Calculated Debye temperature and longitudinal speed of sound for 18 crystals of two elements are given in the table. The calculations used PBEsol as implemented in VASP.

| crystal | structure | elastic Debye temperature (K) | longitudinal speed of sound (km/s) |
|---|---|---|---|
| Au2Pb | cubic Laves | 147.21 | 2.93 |
| SrTe | rock salt | 209.69 | 3.62 |
| Na5Mg | P-62m | 206.46 | 3.77 |
| LaMg | CsCl type | 233.72 | 3.82 |
| AlCd | R-3m | 219.23 | 3.92 |
| Ag3Pt | P6_3/mmc | 244.50 | 3.99 |
| AgPt | P4/mmm | 236.86 | 4.02 |
| Ta2Ag3 | I4/mmm | 249.79 | 4.13 |
| Zr3Hg | Pm-3n | 316.88 | 4.67 |
| SnP | rock salt | 335.28 | 4.94 |
| ZrW2 | cubic Laves | 322.35 | 4.99 |
| HfRu | CsCl type | 356.25 | 5.02 |
| NbRe2 | CdI2 type | 375.28 | 5.45 |
| Zr3Al | Cu3Au type | 372.24 | 5.46 |
| Ru3W | Pmmm | 470.92 | 6.24 |
| MgS | R3m | 350.05 | 6.30 |
| CoNi3 | Cu3Au type | 522.19 | 6.32 |
| Nb3Al5 | Pmmm | 488.53 | 6.69 |

The Debye temperature and the longitudinal speed of sound broadly rise together. Crystals with a higher Debye temperature mostly also have a higher longitudinal speed of sound. Compare NbRe2 with MgS. The Debye temperature is 375.28 K for NbRe2 and 350.05 K for MgS, so it is higher for NbRe2, yet the longitudinal speed of sound of NbRe2, 5.45 km/s, is lower than the 6.30 km/s of MgS. Au2Pb shows the lowest longitudinal speed of sound (2.93 km/s), and Nb3Al5 the highest (6.69 km/s).